## Calculated maximum shift of a host atom and outward shift of the neighbours for point defects in crystals that contain silicon

Calculations with Tersoff in LAMMPS 22 Jul 2025 give the maximum shift of a host atom and outward shift of the neighbours of the 10 point defects in crystals that contain silicon shown in the table.

<table>
<tr><th>crystal</th><th>crystal structure</th><th>defect</th><th>max. shift of a host atom (Å)</th><th>mean outward shift of neighbours (Å)</th></tr>
<tr><td>SiGe</td><td>I-4m2</td><td>Ge vacancy (next to 2 Ge and 2 Si), −0.8% biaxial strain in the (001) plane, cell of 29 atoms</td><td>0.593</td><td>−0.45</td></tr>
<tr><td>SiO2</td><td>C222_1</td><td>O vacancy (site 2 of 3), cell of 35 atoms</td><td>0.895</td><td>−0.44</td></tr>
<tr><td>SiC</td><td>wurtzite</td><td>C-on-Si antisite, cell of 36 atoms</td><td>0.278</td><td>−0.27</td></tr>
<tr><td>Si3Ge</td><td>Cmcm</td><td>Si-on-Ge antisite, cell of 32 atoms</td><td>0.036</td><td>−0.03</td></tr>
<tr><td>Si13Ge</td><td>Cm</td><td>Ge-on-Si antisite (site 4 of 13), cell of 42 atoms</td><td>0.036</td><td>0.04</td></tr>
<tr><td>SiGe15</td><td>Pm</td><td>Ge vacancy (site 14 of 15), cell of 31 atoms</td><td>0.105</td><td>0.09</td></tr>
<tr><td>Si2Ge</td><td>C2/m</td><td>Ge vacancy (next to 2 Ge and 2 Si), cell of 23 atoms</td><td>0.212</td><td>0.11</td></tr>
<tr><td>Si3Ge5</td><td>P-42m</td><td>Ge vacancy (next to 4 Ge), −1% biaxial strain in the (001) plane, cell of 31 atoms</td><td>0.137</td><td>0.14</td></tr>
<tr><td>Si11Ge3</td><td>Cm</td><td>Ge vacancy (site 1 of 3), cell of 55 atoms</td><td>0.229</td><td>0.18</td></tr>
<tr><td>SiGe7</td><td>Pmm2</td><td>Ge vacancy (site 1 of 5), +3% biaxial strain in the (100) plane, cell of 31 atoms</td><td>0.322</td><td>0.22</td></tr>
</table>

No clear trend connects the maximum shift of a host atom with the outward shift of the neighbours for these crystals.